### Table of mean nearest-neighbour distance, effective electron mass and band gap for crystals of space group P3m1

The following table gives mean nearest-neighbour distance, effective electron mass and band gap for 8 crystals of space group P3m1. Each value is a calculated one. The method is r2SCAN, and the program is GPAW.

| crystal | mean nearest-neighbour distance (Å) | electron mass (mₑ) | band gap (eV) |
|---|---|---|---|
| LaScO3 | 2.1902 | 1.02 | 3.97 |
| ScAlAs2 | 2.5054 | 0.79 | 1.87 |
| BaTiTe3 | 2.9650 | 0.76 | 0.39 |
| MgPbS2 | 2.5465 | 0.52 | 1.43 |
| AlGa2P3 | 2.3705 | 0.37 | 1.93 |
| ZnS | 2.3271 | 0.20 | 2.72 |
| AlIn3AsP3 | 2.4962 | 0.10 | 1.07 |
| Ga5InAs3P3 | 2.4120 | 0.08 | 1.16 |

There is an inverse trend between the mean nearest-neighbour distance and the band gap. Crystals with a larger mean nearest-neighbour distance mostly show a smaller band gap. ScAlAs2 and Ga5InAs3P3 break the pattern. The mean nearest-neighbour distance is 2.5054 Å for ScAlAs2 and 2.4120 Å for Ga5InAs3P3. The band gap is 1.87 eV for ScAlAs2 and 1.16 eV for Ga5InAs3P3, so that of ScAlAs2 is larger. Of all crystals here, LaScO3 has the largest band gap, with 3.97 eV. At the other end is BaTiTe3, with 0.39 eV.